# Films with (111) faces that contain copper compared by work function and surface energy

For 8 films with (111) faces that contain copper, work function and surface energy were calculated with PBE, using VASP 6.6.1. The results are collected below.

```
crystal     crystal structure    film  work function (eV)  surface energy (J/m²)
Al3Cu(111)         Cu3Au type   6.8 Å               4.116                   0.75
Cu(111)                   fcc  12.6 Å               4.767                   1.26
AlCu3(111)         Cu3Au type   6.4 Å               4.776                   1.27
Cu3Au(111)         Cu3Au type  11.0 Å               4.850                   1.10
Cu3Pd(111)         Cu3Au type   4.3 Å               4.932                   1.34
NiCu2(111)           fluorite  15.9 Å               4.990                   1.02
Co3Cu(111)         Cu3Au type   4.1 Å               5.002                   1.78
Cu3Pt(111)         Cu3Au type   4.3 Å               5.047                   1.41
```

A larger work function tends to come with a higher surface energy. NiCu2(111) and AlCu3(111) go against this. NiCu2(111) has the larger work function (4.990 eV against 4.776 eV), yet its surface energy, 1.02 J/m², is lower than that of AlCu3(111), 1.27 J/m². Co3Cu(111) has the highest surface energy in the table (1.78 J/m²), and Al3Cu(111) has the lowest surface energy (0.75 J/m²).